## A look at the onset of strong absorption and extinction coefficient at 589 nm of crystals that contain magnesium

Using VASP 6.6.1 and r2SCAN (shifted to the evGW0@r2SCAN gap), I worked out the onset of strong absorption and extinction coefficient at 589 nm of 8 crystals that contain magnesium. The results are gathered in the table.

| crystal | onset of absorption above 10 per μm (eV) | extinction coefficient at 589 nm |
|---|---|---|
| Mg2GaAgS4 (I-42m) | 4.7 | 0.000 |
| Mg4GaInAg2S8 (Amm2) | 4.4 | 0.000 |
| Mg2InAgS4 (I-42m) | 4.2 | 0.000 |
| MgP4 (P2_1/c) | 3.0 | 0.070 |
| Mg2AsP7 (P1) | 2.8 | 0.112 |
| MgAs2P2 (P2_1/c) | 2.4 | 0.236 |
| MgAs3P (Pc) | 2.2 | 0.355 |
| MgAs4 (P2_1/c) | 2.1 | 0.457 |

- If I sort the table by onset of strong absorption, Mg2GaAgS4 comes out on top at 4.7 eV and MgAs4 at the bottom at 2.1 eV.
- The onset of strong absorption and the extinction coefficient at 589 nm largely move against each other: the higher the one, the lower the other, as a rule.
- The 3 crystals that contain sulfur average 4.4 eV in onset of strong absorption. The remaining ones average 2.5 eV.